Minimum optical phonon frequency, density and maximum zone-centre phonon frequency without LO shift in crystals of space group Cmmm

This table gives calculated minimum optical phonon frequency, density and maximum zone-centre phonon frequency without LO shift of 10 crystals of space group Cmmm. The calculations were done with PBEsol in Quantum ESPRESSO. The mean atomic mass needs no calculation, since it follows from each formula.

```
crystal,mean atomic mass (u),min. optical phonon at Γ (cm⁻¹),density (g/cm³),"max. phonon at Γ, no LO shift (cm⁻¹)"
VBO4,20.96,-477.9,4.26,906.68
MgHg3O4,86.26,-213.5,10.77,409.57
NbSbO4,46.44,-203.4,5.80,674.29
Ta3NbC4,85.47,92.2,12.96,686.17
TaNbMo2,116.44,92.2,11.84,239.79
HfSn3O8,55.22,94.9,7.46,751.72
Ca3CdO4,37.08,107.7,4.61,467.94
ScSbO4,38.45,114.4,5.36,745.55
NbWO4,56.79,124.8,8.32,693.97
Ge3SnO8,38.72,129.0,6.36,803.90
```

Crystals with higher mean atomic masses mostly have higher densities as well. Compare MgHg3O4 and Ta3NbC4. With 86.26 u, the mean atomic mass of MgHg3O4 is higher than the 85.47 u of Ta3NbC4, yet its density, 10.77 g/cm³, is lower than 12.96 g/cm³. Density is mean atomic mass over volume per atom. For MgHg3O4, the volume per atom is 13.30 Å³, against 10.95 Å³ for Ta3NbC4. This is why MgHg3O4 is the less dense of the two, even though its atoms are heavier. No crystal in the table exceeds the density of Ta3NbC4, 12.96 g/cm³, and none falls below that of VBO4, 4.26 g/cm³. The table reports imaginary phonon frequencies as negative numbers. Where one appears, the structure is not stable in this form.